Calculated band gaps for crystals with the half-Heusler structure

Using VASP with HSE06, we calculated the band gaps for 12 crystals with the half-Heusler structure. The table shows what came out. Before these calculations, the structures were relaxed with a different method, PBEsol. Unlike the other columns, the mean atomic mass is not calculated here but taken from the formula.

```
crystal	band gap (eV)	mean atomic mass (u)
TiPtGe	1.66	105.19
ZrPtGe	1.63	119.64
TaFeSb	1.62	119.52
TiPtSn	1.38	120.55
TiPdGe	1.01	75.64
NaAlGe	0.78	40.87
LaNiSb	0.74	106.45
LiAlSi	0.51	20.67
YNiSb	0.47	89.79
LuPdSb	0.43	134.38
NaAgO	0.17	48.95
LaPtBi	0.00	180.99
```

Sorting by mean atomic mass leaves the band gap without a clear pattern.